The table lists the change in volume per atom, substitution energy and distance to the site's neighbours of 8 point defects in crystals that contain cobalt, calculated with PET-OMat-S in UPET.

```
crystal     crystal structure                      defect  change in volume (%)  substitution energy (eV)  mean distance to neighbours (Å)
CoNi3Si8                Pm-3m  Zn-doped, cell of 24 atoms                   3.3                       3.0                           2.4641
CoNi2RuSi8               Cmmm  Ag-doped, cell of 24 atoms                   3.5                       2.7                           2.5362
Co3Ni2Si10               C2/m  Cu-doped, cell of 30 atoms                   0.8                       1.4                           2.3893
Co3W                 P6_3/mmc  Zn-doped, cell of 24 atoms                   1.4                       0.9                           2.5778
Co3CuN                  Pm-3m   C-doped, cell of 40 atoms                  -0.1                       0.6                           1.8593
LuGa5Co                P4/mmm  Sn-doped, cell of 28 atoms                   1.8                       0.6                           2.6102
CoP                      Pnma  Ni-doped, cell of 32 atoms                   0.4                       0.5                           2.4579
AlCo2Si2                P-3m1  Ni-doped, cell of 45 atoms                   0.2                       0.0                           2.5028
```

A larger change in volume per atom usually goes together with a higher substitution energy in this table. Sn-doped LuGa5Co has a larger change in volume per atom than Cu-doped Co3Ni2Si10 (1.8 % against 0.8 %), but its substitution energy is lower (0.6 eV against 1.4 eV).